## Crystals of space group C222 and their calculated band gap on the k-point mesh and net spin moment per atom

The following table summarizes the band gap on the k-point mesh and net spin moment per atom of 13 crystals of space group C222, as calculated with VASP at the PBE+U level. Gaps under 0.1 eV are given as zero.

\begin{tabular}{lrr}
\hline
crystal & gap on the k-point mesh (eV) & net moment per atom (μB) \\
\hline
FeCuGe2O6 & 0.5 & 0.500 \\
Zn3CrFe8O16 & 0.8 & 1.286 \\
Mn8Cd3CoO16 & 1.2 & 0.107 \\
Mn7Cr4CoO16 & 1.2 & 0.071 \\
TlFeSi2O6 & 1.3 & 0.000 \\
CrTlSi2O6 & 1.4 & 0.000 \\
NaCoGe2O6 & 1.6 & 0.000 \\
LiNiGe2O6 & 1.7 & 0.000 \\
Mg3Fe9O16 & 1.8 & 0.143 \\
Fe3CoSb8O16 & 1.9 & 0.036 \\
Mn3ZnCr8O16 & 2.7 & 0.179 \\
BaV2O6 & 2.9 & 0.000 \\
GdY3V4O16 & 3.0 & 0.292 \\
\hline
\end{tabular}

The band gap on the k-point mesh ranges from 0.5 eV for FeCuGe2O6 to 3.0 eV for GdY3V4O16. No clear relation between the band gap on the k-point mesh and the net spin moment per atom is apparent in this table. The 5 crystals that contain iron have a mean band gap on the k-point mesh of 1.3 eV, compared with 2.0 eV for the others.

These calculations do not reveal whether each of the crystals can be produced. Several of them have so far been described only on paper.